Each of the 10 films that contain iron below appears with its net spin moment per atom and density of states near the Fermi level. The values come from calculations with PBEsol in Quantum ESPRESSO.

```
crystal	crystal structure	film	net moment per atom (μB)	DOS within 0.2 eV of the Fermi level (states/eV per atom)
SrFeCuO3(010)	Amm2	7.9 Å	0.7	0.38
FeNiPt(11-20)	P3m1	5.3 Å	1.3	1.11
LiFeO2(001)	I4_1/amd	8.1 Å	0.9	0.42
Fe2Mo7(111)	–	8 Å, Fe at the surface	0.5	0.71
FePd(11-20)	R-3m	5.4 Å	1.7	0.88
FePt(11-20)	R-3m	4.0 Å	1.7	1.26
Mn2Fe3(100)	C2/m	11.5 Å	1.9	1.20
V2AlFe3(101)	P4/mmm	10.8 Å	0.1	0.73
FeCo5(001)	P2/m	12.0 Å	1.8	1.03
Fe2Co2NiPt(010)	Amm2	5.5 Å	1.8	1.13
```

At the top of the range in net spin moment per atom stands Mn2Fe3(100) with 1.9 μB. At the bottom stands V2AlFe3(101) with 0.1 μB. On the whole, the net spin moment per atom grows with the density of states near the Fermi level: where the density of states near the Fermi level is higher, the net spin moment per atom is mostly larger too. FePt(11-20) and FeCo5(001) run against this trend: FePt(11-20) has the higher density of states near the Fermi level (1.26 states/eV per atom against 1.03 states/eV per atom), yet its net spin moment per atom is smaller, 1.7 μB against 1.8 μB.